### Mean nearest-neighbour distance and band gap of crystals that contain oxygen

I calculated the mean nearest-neighbour distance and band gap of 7 crystals that contain oxygen with PBE in CP2K 2026.2, and the results are in the table below.

| crystal | structure | mean nearest-neighbour distance (Å) | band gap (eV) |
|---|---|---|---|
| Sc2TeO2 | I4/mmm | 2.345 | 0.0 |
| WMoO4 | Cmmm | 1.980 | 0.0 |
| Ba4Sb2O | I4/mmm | 3.063 | 0.6 |
| NbCuO3 | C2/m | 1.896 | 1.0 |
| TiSiO4 | Pmn2_1 | 1.837 | 1.6 |
| YNbSiGeO8 | I-4m2 | 1.783 | 2.7 |
| TiSiO4 | Pmc2_1 | 1.691 | 3.6 |

As a rule, a larger band gap goes with a smaller mean nearest-neighbour distance in this table, with some exceptions. This does not hold for Ba4Sb2O and WMoO4. Although Ba4Sb2O has a larger band gap, 0.6 eV against 0.0 eV, its mean nearest-neighbour distance of 3.063 Å is larger than the 1.980 Å of WMoO4.